## Films that contain antimony: mean nearest-neighbour distance, band gap and electron affinity

The table lists the mean nearest-neighbour distance, band gap and electron affinity of 7 films that contain antimony. All values were calculated with PBEsol in VASP.

<table>
<tr><th>crystal</th><th>crystal structure</th><th>film</th><th>mean nearest-neighbour distance (Å)</th><th>band gap (eV)</th><th>electron affinity (eV)</th></tr>
<tr><td>GaSb(10-10)</td><td>wurtzite</td><td>11.2 Å</td><td>2.6188</td><td>0.4</td><td>4.110</td></tr>
<tr><td>Ga3SbAs2(010)</td><td>Imm2</td><td>18.5 Å</td><td>2.4821</td><td>0.5</td><td>4.055</td></tr>
<tr><td>Al3SbPN(010)</td><td>Cm</td><td>3.6 Å</td><td>2.0326</td><td>1.7</td><td>3.896</td></tr>
<tr><td>CaZn2SbAs(11-20)</td><td>P3m1</td><td>6.4 Å</td><td>2.6073</td><td>0.6</td><td>3.549</td></tr>
<tr><td>CdSb(010)</td><td>Pbca</td><td>12.4 Å</td><td>2.7883</td><td>0.4</td><td>4.045</td></tr>
<tr><td>Al5Sb3As2(11-20)</td><td>–</td><td>11 Å, As at the surface</td><td>2.5321</td><td>1.2</td><td>4.025</td></tr>
<tr><td>AlIn2SbP2(100)</td><td>Imm2</td><td>10.5 Å</td><td>2.4979</td><td>0.6</td><td>4.288</td></tr>
</table>

In most pairs of crystals, the one with the larger band gap had the smaller mean nearest-neighbour distance. Not every pair followed it. Al5Sb3As2(11-20) had a larger band gap than Ga3SbAs2(010) (1.2 eV against 0.5 eV), but a mean nearest-neighbour distance of 2.5321 Å, which was larger than the 2.4821 Å of Ga3SbAs2(010). The 3 crystals that contain aluminium had a mean band gap of 1.2 eV, the others one of 0.5 eV.